# A table of mean nearest-neighbour distance, density of states near the Fermi level and Fermi velocity for crystals that contain arsenic

For 6 crystals that contain arsenic we list here the mean nearest-neighbour distance, density of states near the Fermi level and Fermi velocity, which were obtained from calculations with PBE+rVV10L, carried out in VASP 6.6.1.

| crystal | structure | mean nearest-neighbour distance (Å) | DOS within 0.2 eV of the Fermi level (states/eV per atom) | mean Fermi velocity (×10⁵ m/s) |
|---|---|---|---|---|
| InAs | rock salt | 2.8605 | 0.6 | 8.1 |
| NiAgAsCl | R3m | 2.4236 | 0.7 | 2.6 |
| WAs2 | I4/mmm | 2.6711 | 0.7 | 5.3 |
| ZnGeAs2 | R3m | 2.4452 | 0.2 | 4.6 |
| LiPd2As | Heusler | 2.6488 | 0.5 | 5.3 |
| SnAs | rock salt | 2.8868 | 0.3 | 14.5 |

The Fermi velocity and the mean nearest-neighbour distance tend to go together: where the Fermi velocity is higher, the mean nearest-neighbour distance is mostly larger as well. Of the crystals listed, SnAs has the largest mean nearest-neighbour distance, 2.8868 Å, and NiAgAsCl the smallest, at 2.4236 Å.